**Mean nearest-neighbour distance and density of crystals of two elements**

The table holds calculated mean nearest-neighbour distance and density for 14 crystals of two elements. The method was PET-OMat-S, and the program was UPET. The mean atomic mass is not a calculated result. It follows from the formula.

| crystal | structure | mean nearest-neighbour distance (Å) | density (g/cm³) | mean atomic mass (u) |
|---|---|---|---|---|
| Al4C3 | R-3m | 1.9746 | 2.93 | 20.57 |
| Al4Co | Ccce | 2.4051 | 3.37 | 33.37 |
| Al4Co | I4/mmm | 2.5981 | 3.81 | 33.37 |
| Na3In | I4/mmm | 3.4729 | 2.51 | 45.95 |
| AlAs | P4_2/mnm | 2.4660 | 3.42 | 50.95 |
| V7Ru | I4/mmm | 2.5706 | 7.10 | 57.21 |
| GaNi3 | Cu3Au type | 2.5276 | 8.94 | 61.45 |
| VGa2 | P6/mmm | 2.5838 | 7.06 | 63.46 |
| AsTe3 | R3m | 3.0025 | 6.52 | 114.43 |
| SbTe4 | P4/mcc | 2.9138 | 6.16 | 126.43 |
| NdTe | rock salt | 3.1811 | 7.01 | 135.92 |
| InBi | Immm | 3.1387 | 8.79 | 161.90 |
| W5Mo | Cmmm | 2.7519 | 17.44 | 169.19 |
| Hf3Bi | P6_3/mmc | 3.1101 | 13.54 | 186.11 |

Crystals with a higher mean atomic mass mostly have a higher density as well. The trend fails for SbTe4 and V7Ru. Their mean atomic mass values are 126.43 u and 57.21 u. Their density values are 6.16 g/cm³ and 7.10 g/cm³. The density of SbTe4 is lower, although its mean atomic mass is higher. The heavier atoms of SbTe4 would raise its density. But its volume per atom is 34.073 Å³, compared with 13.386 Å³ for V7Ru. As density is mean atomic mass over volume per atom, the larger volume makes SbTe4 the less dense of the two. Take the 4 crystals that contain aluminium. Their density is 3.38 g/cm³ on average. The remaining crystals average 8.51 g/cm³.